Calculations with FLEUR at the LDA (VWN) level supply the effective electron masses of the 13 crystals that contain strontium assembled in the table. Before these calculations, all structures were relaxed using PBEsol. Only the mean atomic mass is independent of the calculations, being determined by the formula alone.

| crystal | electron mass (mₑ) | mean atomic mass (u) |
|---|---|---|
| Sr3PbS4 (Pm-3m) | 0.177 | 75 |
| SrSnO3 (cubic perovskite) | 0.196 | 51 |
| SrZrTeO2 (P4/mmm) | 0.280 | 68 |
| SrIF (P4/nmm) | 0.288 | 78 |
| SrBrF (P4/nmm) | 0.385 | 62 |
| SrS (rock salt) | 0.396 | 60 |
| BaSrHf2O6 (Fm-3m) | 0.456 | 68 |
| SrCdF4 (P4/mmm) | 0.481 | 46 |
| SrO (rock salt) | 0.500 | 52 |
| SrF2 (fluorite) | 0.504 | 42 |
| Sr2ZrSnO6 (I4/m) | 0.510 | 48 |
| SrLi4Se2I2 (P4/mmm) | 0.549 | 59 |
| SrTiO3 (R3m) | 0.599 | 37 |

Taken together, the entries show the effective electron mass falling as the mean atomic mass grows in most cases, so that a higher mean atomic mass mostly goes with a smaller effective electron mass. A counterexample is provided by BaSrHf2O6, whose mean atomic mass is higher than that of SrSnO3 (68 u against 51 u) while its effective electron mass is larger (0.456 mₑ against 0.196 mₑ). Another case runs against the tendency. Although the mean atomic mass of SrLi4Se2I2 (59 u) is higher than that of SrCdF4 (46 u), its effective electron mass, at 0.549 mₑ, is larger than the 0.481 mₑ found for SrCdF4. The comparison of SrSnO3 and SrO is instructive: their mean atomic masses, 51 u and 52 u, nearly coincide, yet their effective electron masses of 0.196 mₑ and 0.500 mₑ are clearly apart. Sr3PbS4 has the smallest effective electron mass in the table, 0.177 mₑ, whereas that of SrTiO3, 0.599 mₑ, is the largest.